# Crystals of space group C2/m: transverse speed of sound and Young's modulus

MACE calculations with MACE-MPA-0 give the transverse speed of sound and Young's modulus of the 14 crystals of space group C2/m listed here.

```
crystal,transverse speed of sound (km/s),Young's modulus (GPa)
WSiGe,3.8,396.2
ZrHf2TiN4,3.6,343.3
TaMo7,3.2,297.7
Co3Cu,3.1,228.2
Ca2PtRhO6,3.1,168.0
LaYRu4As4,2.6,145.3
Si5C,4.3,114.1
Mg4ZnSe5,3.0,98.1
Sc2Sn2O7,2.8,97.1
Y4BiAsO4,2.2,76.0
Ni3Bi4,1.4,62.4
SrCa2Te3,2.3,55.2
CdPb3Se4,1.5,47.9
ZnTl2SiS4,1.6,35.2
```

A higher transverse speed of sound tends to go with a higher Young's modulus. Si5C and TaMo7 run against this trend. The transverse speed of sound of Si5C is higher (4.3 km/s against 3.2 km/s), but its Young's modulus is lower (114.1 GPa against 297.7 GPa). The Young's modulus is highest for WSiGe, at 396.2 GPa, and lowest for ZnTl2SiS4, at 35.2 GPa.